The table below gives the minimum direct gap and electron affinity of 19 films that contain sulfur, all calculated with SCAN in VASP. The crystal structures had been relaxed with r2SCAN before these calculations.

| crystal | crystal structure | film | minimum direct gap (eV) | electron affinity (eV) |
|---|---|---|---|---|
| ZnS(10-10) | wurtzite | 13.1 Å | 2.7 | 3.5 |
| ZrHfS4(100) | I-4m2 | 10.1 Å | 1.8 | 5.1 |
| InAgS2(010) | Pna2_1 | 8.2 Å | 1.6 | 4.5 |
| Cd3SeS2(100) | Imm2 | 8.4 Å | 1.9 | 4.3 |
| RbKS3(100) | Cmc2_1 | 7.4 Å | 2.0 | 2.7 |
| TlS(101) | I4/mcm | 10.2 Å | 1.5 | 3.7 |
| Ag2SO4(010) | Fddd | 14.2 Å | 1.8 | 4.8 |
| Zn2TeS(11-20) | R3m | 8.1 Å | 2.2 | 3.5 |
| CdS(110) | zinc blende | 8.2 Å | 2.0 | 4.2 |
| AgGaS2(110) | I-42d | 8.2 Å | 2.2 | 4.1 |
| Cd2HgS3(11-20) | P3m1 | 6.2 Å | 1.7 | 4.3 |
| SrS(110) | rock salt | 4.2 Å | 3.2 | 1.6 |
| CdHgS2(11-20) | R3m | 4.1 Å | 1.9 | 4.1 |
| Sn2Pb3S5(010) | C2/m | 11.7 Å | 1.5 | 3.1 |
| Cd2HgTe2S(010) | Imm2 | 6.7 Å | 1.2 | 4.1 |
| YbS(001) | rock salt | 14.1 Å | 2.3 | 3.0 |
| KYS2(11-20) | R-3m | 6.1 Å | 2.2 | 2.3 |
| ZrSeS(110) | Imma | 10.7 Å | 0.9 | 5.2 |
| Li2SO4(001) | P2_1/c | 7.9 Å | 6.5 | 0.8 |

The minimum direct gap is largest for Li2SO4(001) (6.5 eV) and smallest for ZrSeS(110) (0.9 eV). On the whole, the electron affinity is smaller where the minimum direct gap is larger. Not every pair follows the tendency. CdS(110) has a larger minimum direct gap than Sn2Pb3S5(010) (2.0 eV against 1.5 eV), yet its electron affinity of 4.2 eV is larger than the 3.1 eV of Sn2Pb3S5(010).